## Calculated density and mean nearest-neighbour distance of crystals of space group Pm

So far, 11 crystals of space group Pm have been calculated with vdW-DF-C09 in SIESTA 5.4.2, and their density and mean nearest-neighbour distance are listed in the table. As for the mean atomic mass, it is given by the formula rather than computed. Some of these crystals exist only on paper, and calculations like these do not tell whether all of them can be made.

| crystal | density (g/cm³) | mean atomic mass (u) | mean nearest-neighbour distance (Å) |
|---|---|---|---|
| TaNb2SbO10 | 5.47 | 46.3 | 1.9055 |
| FeMoPbP | 9.94 | 97.5 | 2.4138 |
| Ta3VO10 | 6.68 | 53.8 | 1.8542 |
| TaNb2AsO10 | 5.29 | 43.0 | 1.8486 |
| TaNb2PO10 | 5.09 | 39.8 | 1.7776 |
| Co2NiPtSi4 | 7.98 | 60.5 | 2.2967 |
| Hf2WSiO8 | 8.73 | 58.1 | 1.9320 |
| Bi4SeS3Cl4 | 6.25 | 96.1 | 2.7948 |
| Pt4Te2Se3S3 | 9.25 | 114.1 | 2.4980 |
| AlB5Sb6 | 5.57 | 67.6 | 2.3201 |
| NiPd3Ir2Si3 | 11.52 | 94.1 | 2.3786 |

At 11.52 g/cm³, the density of NiPd3Ir2Si3 is the highest in the set, while TaNb2PO10 comes lowest with 5.09 g/cm³. Crystals with a higher density mostly have a higher mean atomic mass as well, though not in every case.

The trend does not hold for Hf2WSiO8 and Bi4SeS3Cl4. Although Hf2WSiO8 has the higher density (8.73 g/cm³ against 6.25 g/cm³), its mean atomic mass is lower: 58.1 u against 96.1 u. For Bi4SeS3Cl4 the atoms are heavier than for Hf2WSiO8, yet the density is lower. The reason is the larger volume per atom of Bi4SeS3Cl4, 25.534 Å³ against 11.043 Å³, as density equals mean atomic mass over volume per atom. Ta3VO10 and AlB5Sb6 also go against the tendency. Although the density of Ta3VO10 is higher (6.68 g/cm³ against 5.57 g/cm³), its mean atomic mass of 53.8 u is lower than the 67.6 u found for AlB5Sb6. Despite heavier atoms, AlB5Sb6 is less dense than Ta3VO10. Each atom of AlB5Sb6 occupies 20.158 Å³, each of Ta3VO10 only 13.381 Å³, and with density being mean atomic mass over volume per atom, this explains the result. With one element moving down its group, the density rises throughout: TaNb2PO10 5.09 g/cm³, TaNb2AsO10 5.29 g/cm³, TaNb2SbO10 5.47 g/cm³. For the rest of the table the mean density is 8.24 g/cm³, whereas the 3 crystals that contain niobium average 5.28 g/cm³.